### Calculated ionisation energy, band gap and electron affinity of films with (110) faces

Using VASP 6.6.1 at the r2SCAN+rVV10 level, I obtained the ionisation energy, band gap and electron affinity for 11 films with (110) faces, as tabulated below. The structures used here had been relaxed beforehand with PBE, a different method.

```
crystal         crystal structure              film  ionisation energy (eV)  band gap (eV)  electron affinity (eV)
LuN(110)                rock salt            10.1 Å                    3.26            1.0                   2.276
YScN2(110)                 P4/mmm             9.5 Å                    3.36            0.5                   2.859
Y2Sc2InN5(110)             I4/mmm             4.7 Å                    3.45            0.6                   2.831
RbKAu2(110)               Heusler            11.6 Å                    3.60            1.0                   2.611
BaTe(110)               rock salt            12.5 Å                    4.03            1.5                   2.518
GeSn(110)             zinc blende  11.0 Å, H-capped                    4.62            0.6                   4.004
Sn(110)                   diamond   9.4 Å, H-capped                    4.72            0.6                   4.102
AlAs(110)             zinc blende            12.2 Å                    5.64            1.3                   4.315
HfO2(110)                I4_1/amd             7.1 Å                    6.24            3.8                   2.400
In2Se3(110)                  Imm2             7.7 Å                    6.30            1.8                   4.487
HfSnO4(110)                  C2/m            11.3 Å                    7.59            2.8                   4.751
```

Crystals with a larger band gap tend to have a higher ionisation energy as well. An exception is found for LuN(110) and GeSn(110): the band gap of LuN(110) is larger (1.0 eV against 0.6 eV), yet its ionisation energy is lower (3.26 eV against 4.62 eV). Of all entries, HfO2(110) has the largest band gap (3.8 eV) and YScN2(110) the smallest (0.5 eV). Among the crystals, 3 contain nitrogen. Their mean band gap is 0.7 eV, compared with 1.7 eV for the others.